# Energy of the first bright exciton and exciton binding energy for a set of crystals of two elements

VASP calculations with HSE06+BSE gave the energy of the first bright exciton and exciton binding energy of the 6 crystals of two elements in the table. Relaxation of the structures had been done earlier, with r2SCAN. Mean atomic masses come from the chemical formulas, not from the calculations.

```
crystal,structure,first bright exciton (eV),binding energy of the lowest direct exciton (eV),mean atomic mass (u)
CdO2,Pa-3,2.599,0.73,48.1
CO2,P4_12_12,8.252,0.90,14.7
BeO,wurtzite,8.717,0.92,12.5
MgO2,Pa-3,5.338,3.96,18.8
HfSe2,I-42d,2.410,0.56,112.1
Al2O3,C2/m,6.320,0.55,20.4
```

The exciton binding energy is largest for MgO2 (3.96 eV) and smallest for Al2O3 (0.55 eV). On the whole, the mean atomic mass is lower for crystals whose exciton binding energy is larger. The tendency fails for CdO2 compared with Al2O3. Its exciton binding energy is larger (0.73 eV against 0.55 eV), but its mean atomic mass is higher (48.1 u against 20.4 u).